We ran PBE calculations in VASP for 11 films with (110) faces, and the table gives their minimum direct gap and electron affinity.

| crystal | crystal structure | film | minimum direct gap (eV) | electron affinity (eV) |
|---|---|---|---|---|
| ZrSiO4(110) | F-43m | 8.8 Å | 0.92 | 5.0 |
| Hg3TeSe2(110) | – | 7 Å, Se at the surface | 0.48 | 4.9 |
| CdSe(110) | zinc blende | 6.6 Å | 1.45 | 4.2 |
| CdS(110) | zinc blende | 6.2 Å | 1.76 | 4.1 |
| TaAlO4(110) | I4_1md | 4.6 Å | 3.88 | 4.1 |
| AlSb(110) | zinc blende | 13.2 Å | 1.28 | 4.1 |
| MgZn2O3(110) | Cmc2_1 | 9.7 Å | 1.87 | 3.9 |
| Si(110) | diamond | 5.8 Å, H-capped | 1.51 | 3.4 |
| HfO2(110) | I4_1/amd | 5.7 Å | 3.80 | 2.9 |
| SiC(110) | zinc blende | 6.2 Å, H-capped | 2.46 | 2.7 |
| KI(110) | CsCl type | 9.2 Å | 2.97 | 2.0 |

Crystals with a larger minimum direct gap mostly have a smaller electron affinity. The tendency does not hold for TaAlO4(110) and Si(110). The minimum direct gap of TaAlO4(110) is larger, at 3.88 eV against 1.51 eV, but its electron affinity is larger: 4.1 eV against 3.4 eV. TaAlO4(110) tops the table in minimum direct gap with 3.88 eV, while Hg3TeSe2(110) comes last with 0.48 eV.